For 10 crystals that contain selenium we calculated the band gaps with WC, running Quantum ESPRESSO, and the results are summarised below. Relaxation of the structures had been done with PBE ahead of these runs. The mean atomic mass column is derived from the formula and is not a result of the runs.

```
crystal,mean atomic mass (u),band gap (eV)
Bi2Sb2Te3Se3 (Pm),128.1,0.3
YPbPSe (P4/mmm),101.5,0.0
MgCd2Te2Se (P3m1),97.2,0.4
BeCd2Te2Se (P3m1),94.7,0.4
In2CdSe4 (spinel),94.0,0.0
La2Se2S (P-6m2),93.6,1.2
Ge4SnSe5 (R-3m),80.4,0.0
MgCd3Se2S2 (Cmm2),72.9,1.0
Mg5TeSe4 (I-4m2),56.5,1.7
Li6Se2ICl (P4/mmm),36.2,3.2
```

In most cases a crystal with a higher mean atomic mass has a smaller band gap. Not every pair fits. MgCd2Te2Se has a mean atomic mass of 97.2 u and Ge4SnSe5 one of 80.4 u, yet the band gap of MgCd2Te2Se (0.4 eV) is larger than that of Ge4SnSe5 (0.0 eV). Bi2Sb2Te3Se3 and In2CdSe4 go against the tendency too. Although the mean atomic mass of Bi2Sb2Te3Se3 (128.1 u) is higher than that of In2CdSe4 (94.0 u), the band gap of Bi2Sb2Te3Se3 (0.3 eV) is larger than that of In2CdSe4 (0.0 eV).